For this exercise we took 9 point defects in crystals that contain barium and calculated their maximum gap near the Fermi level and maximum atomic spin moment with r2SCAN, using the unnamed code. The results are in the table.

| crystal | crystal structure | defect | max. gap near the Fermi level (eV) | max. spin moment of an atom (μB) |
|---|---|---|---|---|
| BaZrO3 | cubic perovskite | 8.33% P | 2.3 | 0.48 |
| BaO2 | I4/mmm | far pair of B dopants, cell of 24 atoms | 2.2 | 0.08 |
| Ba2TiPbO6 | P4mm | Ti vacancy, cell of 39 atoms | 1.0 | 0.94 |
| BaS | rock salt | 12.5% N | 1.3 | 0.94 |
| Ba2ZnAsN | P2_1/m | N interstitial, cell of 31 atoms | 0.6 | 0.22 |
| Ba2LaTaO6 | R-3 | Ta interstitial, cell of 31 atoms | 2.2 | 0.18 |
| BaHfN2 | P4/nmm | Ge-doped, cell of 32 atoms | 0.5 | 0.32 |
| Ba2MnMoO6 | Fm-3m | Ba vacancy, cell of 29 atoms | 0.7 | 3.90 |
| BaMoO4 | I4_1/a | Ti-doped, cell of 24 atoms | 3.3 | 0.69 |

Sorting the crystals by maximum atomic spin moment did not put the maximum gap near the Fermi level in any clear order. It was also useful to average by group. For the 6 crystals that contain oxygen, the mean maximum gap near the Fermi level came to 1.9 eV, compared with 0.8 eV for the remaining crystals.